Crystals of space group C2: mean nearest-neighbour distance, density, formation energy and band gap

The table below lists the mean nearest-neighbour distance, density, formation energy and band gap of 13 crystals of space group C2, calculated with LDA in Quantum ESPRESSO.

```
crystal	mean nearest-neighbour distance (Å)	density (g/cm³)	formation energy (eV/atom)	band gap (eV)
TiSi3O8	1.625	2.18	-3.15	4.58
Si3SnO8	1.641	3.23	-2.73	3.51
Si3Ge3N8	1.752	4.81	-0.87	3.17
V2ZnCdO7	1.773	4.77	-2.24	2.24
Hf2SiGe3N8	1.834	7.74	-0.98	2.97
Hf3Ge3N8	1.877	8.50	-1.03	1.65
Cu2NCl	2.001	5.43	0.14	0.00
Sc2AlGaIn2N6	2.114	6.50	-1.02	2.18
Si11C	2.147	2.52	0.07	0.21
Si11Ge	2.337	2.67	0.00	0.44
TeSe5	2.491	5.95	0.00	0.16
HfTiSi3Ge	2.577	7.11	-0.58	0.00
W2MoSiGe5	2.589	11.00	-0.08	0.00
```

Take Sc2AlGaIn2N6 and Si11C: their mean nearest-neighbour distance hardly differs (2.114 Å versus 2.147 Å), yet their band gap is 2.18 eV and 0.21 eV. As a rule, the band gap goes down as the mean nearest-neighbour distance goes up, though not in every case. Si11Ge does not fit this tendency. Its mean nearest-neighbour distance is larger than that of Cu2NCl (2.337 Å against 2.001 Å), yet its band gap is larger (0.44 eV against 0.00 eV). Splitting the table helps here: 3 crystals contain oxygen, with a mean band gap of 3.44 eV, against 1.08 eV for the others.